Density, minimum direct gap and volume per atom were calculated for 11 crystals that contain tellurium with PBE0 in VASP 6.6.1 and are collected below. Note on mean atomic mass: derived from the formula only.

| crystal | structure | mean atomic mass (u) | density (g/cm³) | minimum direct gap (eV) | volume per atom (Å³) |
|---|---|---|---|---|---|
| Pb4TeSe3 | Cmmm | 149.2 | 8.113 | 1.24 | 30.531 |
| MgSnPbTe3 | P3m1 | 122.2 | 6.554 | 1.51 | 30.955 |
| CdTe | P6_422 | 120.0 | 6.385 | 1.57 | 31.211 |
| AlCd2AuTe4 | I-42m | 119.9 | 6.125 | 1.87 | 32.505 |
| Cu2HgSnTe4 | I-42m | 119.6 | 6.555 | 1.01 | 30.299 |
| Cu2HgGeTe4 | I-42m | 113.8 | 6.595 | 1.01 | 28.664 |
| AlCd2AgTe4 | I-42m | 108.8 | 5.477 | 2.36 | 32.974 |
| AlCd2CuTe4 | I-42m | 103.2 | 5.483 | 2.40 | 31.259 |
| NaAlCd2Te4 | I-42m | 98.1 | 4.690 | 2.61 | 34.752 |
| ZnTe | P6_422 | 96.5 | 6.170 | 1.92 | 25.966 |
| LiAlCd2Te4 | I-42m | 96.1 | 4.903 | 3.00 | 32.560 |

Down the group, minimum direct gap falls at each step: AlCd2CuTe4 2.40 eV, AlCd2AgTe4 2.36 eV, AlCd2AuTe4 1.87 eV. In most rows a larger minimum direct gap goes with a lower density. Pb4TeSe3 vs Cu2HgSnTe4: the minimum direct gap of Pb4TeSe3 is larger (1.24 eV vs 1.01 eV), its density higher (8.113 g/cm³ vs 6.555 g/cm³). Contrary to the trend. The 5 crystals that contain aluminium average 2.45 eV in minimum direct gap. The others average 1.38 eV.

Caveat: some of these crystals exist only on paper, and calculations of this kind do not show which of them can be made.